Films that contain aluminium: band gap and ionisation energy

Listed here are 6 films that contain aluminium with their band gap and ionisation energy, calculated with WC in PySCF 2.15.1. The crystal structures had been relaxed beforehand with PBEsol.

\begin{tabular}{lrrrr}
\hline
crystal & crystal structure & film & band gap (eV) & ionisation energy (eV) \\
\hline
Al2S3(0001) & R-3c & 5.4 Å & 1.97 & 6.174 \\
AlP(11-20) & wurtzite & 7.7 Å & 1.84 & 5.937 \\
Al2AsP(11-20) & R3m & 5.9 Å & 0.22 & 5.547 \\
AlInAsP(11-20) & P3m1 & 8.2 Å & 1.63 & 5.437 \\
Al2SbP(11-20) & R3m & 8.2 Å & 0.84 & 5.240 \\
AlCuTe2(110) & I-42d & 8.5 Å & 0.78 & 4.676 \\
\hline
\end{tabular}

Where the band gap is larger, the ionisation energy is usually higher too. Al2SbP(11-20) and Al2AsP(11-20) go against this tendency. The band gap of Al2SbP(11-20) is larger (0.84 eV against 0.22 eV), yet its ionisation energy is lower (5.240 eV against 5.547 eV). Of all entries, Al2S3(0001) has the highest ionisation energy (6.174 eV). AlCuTe2(110) has the lowest (4.676 eV).